## Crystals of space group Amm2: lattice parameter c, mean nearest-neighbour distance and band gap

The following table collects lattice parameter c, mean nearest-neighbour distance and band gap for 9 crystals of space group Amm2. These are calculated values, obtained with PBEsol+D3 using SIESTA.

| crystal | c (Å) | mean nearest-neighbour distance (Å) | band gap (eV) |
|---|---|---|---|
| AlGa3Bi2P2 | 11.855 | 2.4901 | 0.00 |
| In4SbAs3 | 12.385 | 2.6582 | 0.00 |
| Ga2In2SbP3 | 11.727 | 2.4660 | 0.00 |
| AlGa3Sb2P2 | 11.596 | 2.4609 | 0.27 |
| SnH5CI3N2 | 8.799 | 1.6898 | 0.33 |
| SnH5CBr3N2 | 8.499 | 1.6189 | 0.61 |
| AlGa3As2P2 | 11.116 | 2.3917 | 1.19 |
| Mg3CdO4 | 8.195 | 1.9963 | 1.69 |
| NaLiMg2F6 | 9.679 | 2.0210 | 6.85 |

The lattice parameter c and the band gap tend to move in opposite directions: where the lattice parameter c is larger, the band gap is mostly smaller. AlGa3As2P2 and SnH5CI3N2 are one example that goes against this tendency. AlGa3As2P2 has the larger lattice parameter c (11.116 Å against 8.799 Å), but its band gap is larger: 1.19 eV against 0.33 eV.

Measured band gaps are usually larger than those calculated with PBEsol+D3. The calculations describe each crystal as if it existed, but they do not show that it can be made, and some of these crystals exist only on paper.